Calculated defect formation energy, outward shift of the neighbours and maximum shift of a host atom for point defects in crystals that contain hafnium

For 8 point defects in crystals that contain hafnium, defect formation energy, outward shift of the neighbours and maximum shift of a host atom were calculated with PBEsol in the unnamed code and are given in the table.

<table>
<tr><th>crystal</th><th>crystal structure</th><th>defect</th><th>defect formation energy (eV)</th><th>mean outward shift of neighbours (Å)</th><th>max. shift of a host atom (Å)</th></tr>
<tr><td>ZrHfV4</td><td>F-43m</td><td>Zr-on-V antisite, cell of 24 atoms</td><td>0.61</td><td>0.1</td><td>0.15</td></tr>
<tr><td>Hf3TiN4</td><td>C2/m</td><td>Hf vacancy (site 3 of 4), cell of 47 atoms</td><td>2.95</td><td>0.0</td><td>0.13</td></tr>
<tr><td>HfMo2</td><td>cubic Laves</td><td>Mo vacancy, cell of 23 atoms</td><td>3.16</td><td>-0.1</td><td>0.13</td></tr>
<tr><td>HfN</td><td>NiAs type</td><td>Hf vacancy, cell of 35 atoms</td><td>0.17</td><td>0.1</td><td>0.10</td></tr>
<tr><td>Hf2Ti2C3N</td><td>R-3m</td><td>N vacancy, cell of 31 atoms</td><td>2.77</td><td>0.1</td><td>0.09</td></tr>
<tr><td>Li2HfF6</td><td>P-31m</td><td>F vacancy, cell of 26 atoms</td><td>6.76</td><td>0.1</td><td>0.08</td></tr>
<tr><td>ZrHf3O8</td><td>Amm2</td><td>O vacancy (site 4 of 6), cell of 23 atoms</td><td>6.18</td><td>-0.1</td><td>0.08</td></tr>
<tr><td>ZrHfN2</td><td>P-6m2</td><td>Zr vacancy, cell of 47 atoms</td><td>4.39</td><td>0.1</td><td>0.07</td></tr>
</table>

The maximum shift of a host atom ranged from 0.07 Å for the Zr vacancy in ZrHfN2 to 0.15 Å for the Zr-on-V antisite in ZrHfV4. In most pairs of crystals, the one with the higher defect formation energy had the smaller maximum shift of a host atom. The Mo vacancy in HfMo2 and the N vacancy in Hf2Ti2C3N did not fit the tendency. The Mo vacancy in HfMo2 had the higher defect formation energy, 3.16 eV against 2.77 eV, and still the larger maximum shift of a host atom, 0.13 Å against 0.09 Å.